## Table of density of states near the Fermi level and formation energy for crystals of space group I4/mmm

I ran PBE calculations in Quantum ESPRESSO for 11 crystals of space group I4/mmm, and the table gives the density of states near the Fermi level and formation energy that came out of them.

| crystal | DOS within 0.2 eV of the Fermi level (states/eV per atom) | formation energy (eV/atom) |
|---|---|---|
| Ti2VC3 | 0.36 | -0.7650 |
| BaVBi2 | 0.85 | -0.2593 |
| HfTi2C3 | 0.14 | -0.8789 |
| PtBi2 | 0.47 | -0.1081 |
| CsMn2Bi2 | 0.77 | 0.0869 |
| Fe4Ni | 0.79 | 0.0083 |
| FeCo2Ni | 0.96 | -0.0064 |
| MgN2 | 0.53 | 0.2681 |
| LaAl4 | 0.51 | -0.3575 |
| Hg2MoO4 | 0.41 | -0.9322 |
| ZrTi4N5 | 0.43 | -1.7008 |

On the whole, the density of states near the Fermi level is higher where the formation energy is higher, though not in every case. MgN2 and BaVBi2 go against this: with 0.2681 eV/atom against -0.2593 eV/atom, MgN2 has the higher formation energy, while its density of states near the Fermi level (0.53 states/eV per atom) is lower than that of BaVBi2 (0.85 states/eV per atom). The density of states near the Fermi level ranges from 0.14 states/eV per atom for HfTi2C3 to 0.96 states/eV per atom for FeCo2Ni.